### Table of density, formation energy and mean nearest-neighbour distance for crystals of space group Pmmm

The table below lists the density, formation energy and mean nearest-neighbour distance of 10 crystals of space group Pmmm, calculated with PET-OMat-S in UPET.

| crystal | density (g/cm³) | formation energy (eV/atom) | mean nearest-neighbour distance (Å) |
|---|---|---|---|
| Cs2Pb2I3Br3 | 4.51 | −1.280 | 3.3180 |
| CsCdI2Cl | 4.52 | −1.234 | 3.0907 |
| Sn2Pb2TeSe3 | 6.97 | −0.451 | 3.0814 |
| Co3RuSi8 | 5.12 | −0.387 | 2.3475 |
| NbVSi2 | 5.70 | −0.275 | 2.5523 |
| Ta2AlCo | 12.09 | −0.141 | 2.7284 |
| CoNiPtW | 15.72 | −0.044 | 2.5962 |
| MnFe2Ni | 8.29 | 0.018 | 2.4857 |
| CoPd | 10.34 | 0.027 | 2.5000 |
| CoPdPtW | 15.86 | 0.029 | 2.6923 |

The highest density belongs to CoPdPtW (15.86 g/cm³), the lowest to Cs2Pb2I3Br3 (4.51 g/cm³). In most cases, a crystal with a higher density than another also has the higher formation energy of the two. Against this tendency, the formation energy of Ta2AlCo is lower than that of MnFe2Ni, −0.141 eV/atom as opposed to 0.018 eV/atom, even though Ta2AlCo has the higher density of the two (12.09 g/cm³ as opposed to 8.29 g/cm³). Averaged over the 5 crystals that contain cobalt, the density is 11.83 g/cm³. The remaining crystals give a mean of 6.00 g/cm³. Such calculations leave open whether all the crystals listed can be made, and some exist only as theoretical structures.